### A comparison of point defects in crystals that contain scandium by distance to the site's neighbours and density of states near the Fermi level

I used the unnamed code with r2SCAN to calculate the distance to the site's neighbours and density of states near the Fermi level for 6 point defects in crystals that contain scandium. The table gives the values I obtained.

| crystal | crystal structure | defect | mean distance to neighbours (Å) | DOS within 0.4 eV of the Fermi level (states/eV per atom) |
|---|---|---|---|---|
| Sc2C | CdI2 type | W-doped, cell of 27 atoms | 2.03 | 0.8 |
| ScCu2N2Cl | P-6m2 | Zr-doped, cell of 24 atoms | 2.24 | 0.7 |
| ScTe | NiAs type | 25% S, +1% biaxial strain in the (0001) plane | 2.78 | 0.7 |
| ScInPdPt | F-43m | Cd-doped, cell of 32 atoms | 2.85 | 0.5 |
| ThSc3As4 | Pm-3m | 12.5% Sn | 2.93 | 0.3 |
| Sc2BiP | P6_3/mmc | Sn-doped, cell of 32 atoms | 3.01 | 0.5 |

The distance to the site's neighbours ranges from 2.03 Å for W-doped Sc2C to 3.01 Å for Sn-doped Sc2BiP. As far as I can see, the distance to the site's neighbours tends to be smaller where the density of states near the Fermi level is higher, with some exceptions. I noticed at least one case that does not fit. With 0.5 states/eV per atom, the density of states near the Fermi level of Sn-doped Sc2BiP is higher than the 0.3 states/eV per atom of ThSc3As4 with 12.5% Sn, but the distance to the site's neighbours of Sn-doped Sc2BiP is larger, at 3.01 Å against 2.93 Å.